The table lists the gap between filled and empty levels and maximum atomic spin moment of 8 point defects in crystals that contain hafnium. All values were calculated with r2SCAN in the unnamed plane-wave code. All structures had first been relaxed with PBEsol.

| crystal | crystal structure | defect | gap between filled and empty levels (eV) | max. spin moment of an atom (μB) |
|---|---|---|---|---|
| ZrHf3O8 | Pmm2 | In-doped, cell of 24 atoms | 0.00 | 0.148 |
| HfSiO4 | P2_1 | B-doped, cell of 24 atoms | 0.60 | 0.325 |
| MgHfTiO5 | Amm2 | In-doped, cell of 48 atoms | 0.49 | 0.468 |
| ZrHfGe2O8 | I-4 | Al-doped, cell of 24 atoms | 0.00 | 0.117 |
| Zr3HfS8 | P1 | Zr vacancy (site 1 of 3), cell of 23 atoms | 0.00 | 0.443 |
| Ba3ZrHf2O9 | P4/mmm | Ba vacancy (site 1 of 2), cell of 29 atoms | 0.00 | 0.144 |
| HfTiV2O8 | Cm | V vacancy (5-fold site), cell of 35 atoms | 0.56 | 0.579 |
| Hf2TiVO8 | Pm | P-doped, cell of 24 atoms | 0.62 | 0.697 |

In most pairs of crystals, the one with the larger gap between filled and empty levels also has the larger maximum atomic spin moment. B-doped HfSiO4 is an exception. Its gap between filled and empty levels is larger than that of In-doped MgHfTiO5, 0.60 eV against 0.49 eV. Yet its maximum atomic spin moment is smaller, 0.325 μB against 0.468 μB. Of the crystals listed, 4 contain zirconium. Their gap between filled and empty levels averages 0.00 eV, against 0.57 eV for the others.